**Lattice parameter a and density of crystals of space group I-4m2 that contain selenium**

Below are lattice parameter a and density of 11 crystals of space group I-4m2 that contain selenium, calculated with SevenNet-l3i5 using SevenNet 0.13.0. The column of mean atomic mass is taken from the formulas alone.

```
crystal     a (Å)  density (g/cm³)  mean atomic mass (u)
MgZn2Se3     4.12            4.381                    65
Zn5TeSe4     4.12            5.163                    77
ZnCd2Se3     4.26            5.261                    88
Zn3Te2Se     4.28            5.334                    88
Zn5Te4Se     4.32            5.372                    92
Cd2PbSe2S    4.41            5.385                   104
ZnHg2Te2Se   4.50            6.863                   133
Cd5Te4Se     4.63            5.460                   115
Hg5Te4Se     4.66            7.410                   159
GaGeBiSe4    5.72            6.207                    95
GeBi2Se4     5.86            6.783                   115
```

The density is highest for Hg5Te4Se and lowest for MgZn2Se3, at 7.410 g/cm³ and 4.381 g/cm³ respectively. On the whole, density follows mean atomic mass: where the mean atomic mass is higher, the density tends to be higher. Cd2PbSe2S and GaGeBiSe4 go against this: Cd2PbSe2S has the higher mean atomic mass of the two (104 u against 95 u), yet its density is lower, 5.385 g/cm³ against 6.207 g/cm³. Volume per atom explains the result. For Cd2PbSe2S it is 31.970 Å³, for GaGeBiSe4 only 25.498 Å³, and the difference is large enough that Cd2PbSe2S is less dense despite its heavier atoms.